Density and lattice parameter a of crystals with the cubic Laves structure

Calculated with PBE in VASP 6.6.1: density and lattice parameter a of 17 crystals with the cubic Laves structure. The mean atomic mass is not a calculated result. It follows from the formula.

```
crystal  density (g/cm³)  a (Å)  mean atomic mass (u)
Os2Bi              17.31  7.677                   196
Pd2Os              14.56  7.164                   134
TiHg2              11.65  8.000                   150
Fe2Ru               9.92  6.580                    71
MnRh2               9.27  7.202                    87
ZnAg2               8.07  7.745                    94
PdGe2               7.72  7.565                    84
Zr2Mo               7.50  7.901                    93
AlCd2               6.03  8.260                    84
YZr2                5.65  8.616                    90
RbSn2               5.28  9.332                   108
LiSn2               4.77  8.786                    81
KZr2                4.02  9.014                    74
Na2Nb               3.52  8.067                    46
Ca2Ti               2.22  9.154                    43
Ca2Sc               1.91  9.548                    42
K2Ti                1.77  9.816                    42
```

Mostly, the density is lower in crystals whose lattice parameter a is larger. Against the trend, TiHg2 has a larger lattice parameter a than PdGe2, 8.000 Å against 7.565 Å, and a density that is higher, 11.65 g/cm³ against 7.72 g/cm³.